Elastic constant C12, Young's modulus, elastic constant C33 and elastic constant C13 for crystals of space group P-6: calculated values

Below, the elastic constant C12, Young's modulus, elastic constant C33 and elastic constant C13 are listed for 14 crystals of space group P-6. These values were obtained from calculations with PET-OMAD-S in UPET 0.3.1.

```
crystal     C12 (GPa)  Young's modulus (GPa)  C33 (GPa)  C13 (GPa)
Ir6Si2Ge        290.1                  112.9      333.6        185
Ta2WN3          245.3                  420.7      638.5        192
Ta2NbV3C6       210.3                  292.3      572.4        145
Ta5NbN6         206.5                  439.7      622.5        154
ZrPd4Si         166.6                  106.2      180.2        152
V3Ga3N8         135.8                  114.1      276.7        113
TaReMoP3        126.9                  275.2      405.1        212
TaNbMoP3        121.3                  278.9      398.7        159
Zr3Si3N8        118.8                   80.6      306.6         61
Hf3Sn3N8        117.3                   41.0      239.7         87
TaVMoP3         112.3                  302.3      417.7        155
Si3Pb3N8         83.4                  158.2      288.5         43
Ag3Pb3AsP2       61.0                   55.0       91.9         61
Ge3Sn3N8         56.2                  126.1      265.9         27
```

Where the elastic constant C33 is higher, the Young's modulus is mostly higher too. Against this tendency, Zr3Si3N8 has a higher elastic constant C33 than Ge3Sn3N8 (306.6 GPa against 265.9 GPa) and still a lower Young's modulus (80.6 GPa against 126.1 GPa). Another case of this kind is given by Ir6Si2Ge and Si3Pb3N8. The elastic constant C33 of Ir6Si2Ge is higher, at 333.6 GPa against 288.5 GPa, but the Young's modulus of Ir6Si2Ge is lower, with 112.9 GPa compared with 158.2 GPa for Si3Pb3N8. Of all crystals listed, Ta5NbN6 has the highest Young's modulus, at 439.7 GPa, and Hf3Sn3N8 the lowest, at 41.0 GPa.